Calculated density, Fermi velocity and formation energy of crystals that contain titanium

Below are calculated density, Fermi velocity and formation energy for 10 crystals that contain titanium. The method throughout is LDA, and the code is VASP 6.6.1.

```
crystal  structure  density (g/cm³)  mean Fermi velocity (×10⁵ m/s)  formation energy (eV/atom)
TiCo2Bi    Heusler            11.22                             1.6                      -0.039
TiC        WC type             4.83                             2.5                      -0.222
TiSe2    CdI2 type             5.75                             4.5                      -1.157
MgTi       WC type             3.36                             2.8                       0.215
ZrTiSi2       Pmmm             5.22                             4.7                      -0.602
TiNbN2       P-6m2             7.22                             3.8                      -1.838
TiW2     CdI2 type            15.09                             4.0                      -0.099
TiAl2Ni     P4/mmm             4.99                             3.8                      -0.589
TiCu     CsCl type             6.81                             2.4                      -0.032
Ti2SiPb      P-6m2             7.33                             2.8                      -0.222
```

No crystal in the table has a density above that of TiW2 (15.09 g/cm³) or below that of MgTi (3.36 g/cm³). We see no clear connection between the Fermi velocity and the density in these crystals.